# Computed mean nearest-neighbour distance and surface energy for films with (100) faces

The table gives the mean nearest-neighbour distance and surface energy of 8 films with (100) faces, all of which I computed at the PET-OMat-S level using UPET 0.3.1.

\begin{tabular}{lrrrr}
\hline
crystal & crystal structure & film & mean nearest-neighbour distance (Å) & surface energy (J/m²) \\
\hline
TiNiGe2(100) & Pmn2\_1 & 5.8 Å & 2.498 & 1.087 \\
Cu3Ge(100) & Pmmn & 4.2 Å & 2.590 & 0.997 \\
CuW(100) & P4/nmm & 7.9 Å & 2.515 & 2.465 \\
TaW2Si6(100) & C2/m & 4.0 Å & 2.457 & 1.980 \\
CoNiCuMo(100) & I-4m2 & 5.4 Å & 2.466 & 2.430 \\
Co6Pd(100) & C2/m & 11.7 Å & 2.409 & 2.488 \\
Cu2Sb(100) & P4/nmm & 8.1 Å & 2.552 & 0.870 \\
W3Si4Ge2(100) & Fmm2 & 9.2 Å & 2.563 & 1.806 \\
\hline
\end{tabular}

A higher surface energy mostly goes along with a smaller mean nearest-neighbour distance in this set. Compare CuW(100) and TaW2Si6(100). The surface energy of CuW(100) is higher (2.465 J/m² against 1.980 J/m²), but its mean nearest-neighbour distance is larger (2.515 Å against 2.457 Å), contrary to the tendency. Of all entries, Co6Pd(100) has the highest surface energy (2.488 J/m²) and Cu2Sb(100) the lowest (0.870 J/m²).